### Computed bulk modulus, elastic constant C11 and mean nearest-neighbour distance for crystals that contain oxygen

With PBE+U in SIESTA 5.4.2, the bulk modulus, elastic constant C11 and mean nearest-neighbour distance were calculated for 9 crystals that contain oxygen. The table collects the results.

```
crystal           structure  bulk modulus (GPa)  C11 (GPa)  mean nearest-neighbour distance (Å)
CuPb2BrO2              R-3m                  58       70.3                               2.2895
SrHfO3     cubic perovskite                 164      345.4                               2.2443
HfTiPb2O6             Fm-3m                 165      289.9                               2.1817
SrTiO3     cubic perovskite                 166      314.7                               2.1473
NiO                    R-3m                 191      328.3                               2.1161
MgTiO3     cubic perovskite                 175      332.6                               2.0912
Cu2O                  Pn-3m                 100      103.4                               1.8784
TiSiO4                F-43m                 107      127.5                               1.6727
CdCO3                  R-3c                 100      184.2                               1.5110
```

Of all entries, SrHfO3 has the highest elastic constant C11 (345.4 GPa) and CuPb2BrO2 the lowest (70.3 GPa). Crystals with a higher bulk modulus mostly have a higher elastic constant C11 as well, though the rule does not hold for every pair. One exception is SrTiO3: its bulk modulus is higher than that of SrHfO3 (166 GPa against 164 GPa), yet its elastic constant C11 is lower, at 314.7 GPa against 345.4 GPa.